For 8 point defects in crystals that contain germanium, the maximum atomic spin moment, change in volume per atom, gap between filled and empty levels and distance to the site's neighbours were calculated with PBE using the unnamed plane-wave code, and the results are collected in the table below.

```
crystal     crystal structure                      defect  max. spin moment of an atom (μB)  change in volume (%)  gap between filled and empty levels (eV)  mean distance to neighbours (Å)
GeSnO4                 I4_1/a                      25% In                             0.125                   3.2                                      0.00                            2.125
Y2Ge2O7                 Fd-3m  Ga-doped, cell of 44 atoms                             0.059                   0.8                                      0.00                            2.007
ZnCdGeSnO6                 R3  Al-doped, cell of 40 atoms                             0.075                  -4.8                                      0.00                            1.952
Si5GeN8                    Pm   C-doped, cell of 42 atoms                             0.377                   0.9                                      0.63                            1.834
Si3GeO8                  P2/m   N-doped, cell of 48 atoms                             0.545                   0.4                                      0.90                            1.827
Si2GeO6                    C2                     16.7% N                             0.546                   2.4                                      0.76                            1.780
Li2GeO3                Cmc2_1  Al-doped, cell of 36 atoms                             0.308                  -0.4                                      0.15                            1.776
GeSnP4O14                  P1                    12.5% Si                             0.132                   1.9                                      0.00                            1.628
```

- For the 3 entries that contain silicon, the mean gap between filled and empty levels comes to 0.76 eV. For all other entries it is 0.03 eV.
- The gap between filled and empty levels and the maximum atomic spin moment broadly move together: crystals with a larger gap between filled and empty levels mostly show a larger maximum atomic spin moment.
- The tendency does not hold for N-doped Si3GeO8 and Si2GeO6 with 16.7% N. The gap between filled and empty levels is 0.90 eV for N-doped Si3GeO8 and 0.76 eV for Si2GeO6 with 16.7% N, while the maximum atomic spin moment is 0.545 μB and 0.546 μB respectively, so the maximum atomic spin moment of N-doped Si3GeO8 is smaller.